The table below lists the density of states near the Fermi level, degree of spin polarisation near the Fermi level and maximum atomic spin moment of 10 crystals that contain oxygen, calculated with revTPSS in VASP 6.6.1. These calculations start from structures that had already been relaxed with PBEsol. Unlike the other columns, the mean atomic mass requires no calculation, as it is fixed by the formula.

<table>
<tr><th>crystal</th><th>structure</th><th>mean atomic mass (u)</th><th>DOS within 0.2 eV of the Fermi level (states/eV per atom)</th><th>degree of spin polarisation (%)</th><th>max. spin moment of an atom (μB)</th></tr>
<tr><td>Li4ReO4</td><td>I4/m</td><td>30.9</td><td>0.2</td><td>20.1</td><td>0.2</td></tr>
<tr><td>Fe2O3</td><td>R-3c</td><td>31.9</td><td>0.5</td><td>100.0</td><td>0.9</td></tr>
<tr><td>SrRu2PbO6</td><td>Imm2</td><td>59.3</td><td>0.4</td><td>37.9</td><td>1.3</td></tr>
<tr><td>SrRuO3</td><td>I4/mcm</td><td>47.3</td><td>0.3</td><td>51.8</td><td>1.3</td></tr>
<tr><td>V2RuBiO6</td><td>R3</td><td>50.8</td><td>0.8</td><td>2.4</td><td>1.4</td></tr>
<tr><td>Sr2HfRuO6</td><td>I4/m</td><td>55.1</td><td>0.3</td><td>99.6</td><td>1.4</td></tr>
<tr><td>ZnCoPb2O4</td><td>P4/mmm</td><td>75.3</td><td>0.4</td><td>61.5</td><td>1.7</td></tr>
<tr><td>ScFeO3</td><td>R3m</td><td>29.8</td><td>0.5</td><td>65.8</td><td>2.3</td></tr>
<tr><td>NbFePb2O6</td><td>P4/mmm</td><td>65.9</td><td>0.3</td><td>39.6</td><td>3.3</td></tr>
<tr><td>MnGa2GeO6</td><td>P-6m2</td><td>36.3</td><td>0.1</td><td>33.9</td><td>4.0</td></tr>
</table>

Fe2O3 tops the table for degree of spin polarisation near the Fermi level with 100.0 %, while V2RuBiO6 comes last with 2.4 %. There is no obvious connection between the degree of spin polarisation near the Fermi level and the density of states near the Fermi level of these crystals.